**Films with (0001) faces: maximum atomic spin moment, density of states near the Fermi level and work function**

Below are the maximum atomic spin moment, density of states near the Fermi level and work function of 8 films with (0001) faces, all calculated in VASP at the LDA level. The crystal structures were relaxed beforehand with PBEsol.

```
crystal	crystal structure	film	max. spin moment of an atom (μB)	DOS within 0.2 eV of the Fermi level (states/eV per atom)	work function (eV)
Ni(0001)	hcp	22.1 Å	0.640	2.04	5.491
Co3Si(0001)	P6_3/mmc	7.9 Å	1.183	1.51	5.241
CoRu(0001)	–	9 Å, Co at the surface	1.425	1.37	5.000
VGe2(0001)	P6_222	6.6 Å	0.880	1.11	4.534
Fe3Ge(0001)	P6_3/mmc	6.2 Å	2.093	1.06	5.037
Fe2O3(0001)	R-3c	6.6 Å	3.352	1.00	4.719
CrSn2(0001)	P6_422	5.0 Å	3.402	0.80	4.333
Fe3Sn(0001)	P6_3/mmc	8.5 Å	2.226	0.76	4.848
```

Where the maximum atomic spin moment is larger, the density of states near the Fermi level tends to be lower. The trend fails for Co3Si(0001) against VGe2(0001). With the larger maximum atomic spin moment (1.183 μB against 0.880 μB), Co3Si(0001) has the higher density of states near the Fermi level (1.51 states/eV per atom against 1.11 states/eV per atom). CrSn2(0001) has the largest maximum atomic spin moment in the table, 3.402 μB, and Ni(0001) the smallest, 0.640 μB.